### Change in volume per atom, substitution energy and density of states near the Fermi level in carbon-doped crystals that contain boron, computed values

Each row is one of 8 carbon-doped crystals that contain boron. The columns give the change in volume per atom, substitution energy and density of states near the Fermi level. These are calculated values (PBE, VASP).

\begin{tabular}{lrrrrr}
\hline
crystal & crystal structure & defect & change in volume (\%) & substitution energy (eV) & DOS within 0.4 eV of the Fermi level (states/eV per atom) \\
\hline
Zn3BN3 & P4/mmm & C-doped, cell of 28 atoms & 0.39 & 1.794 & 0.08 \\
ScNbB4 & Pmmm & C-doped, cell of 24 atoms & -0.92 & 1.440 & 0.17 \\
WB2 & P6\_3/mmc & C-doped, cell of 48 atoms & -0.26 & 2.939 & 0.31 \\
MoB2 & P6\_3/mmc & C-doped, cell of 48 atoms & -0.32 & 2.418 & 0.29 \\
YB2 & P6/mmm & C-doped, −1\% biaxial strain in the (0001) plane, cell of 24 atoms & -0.16 & 0.497 & 0.32 \\
MnB2 & P6/mmm & C-doped, cell of 24 atoms & 0.17 & 1.845 & 0.32 \\
LaRu3B2 & P6/mmm & C-doped, cell of 36 atoms & -0.35 & 0.939 & 0.70 \\
Mn2AlB2 & Cmmm & C-doped, cell of 25 atoms & 0.20 & 1.920 & 0.60 \\
\hline
\end{tabular}

Of all crystals in the table, C-doped WB2 has the highest substitution energy (2.939 eV). C-doped YB2 has the lowest substitution energy (0.497 eV). We find no clear link between substitution energy and density of states near the Fermi level in this data.

The defects are neutral. Their energies are for atoms exchanged with the pure elements.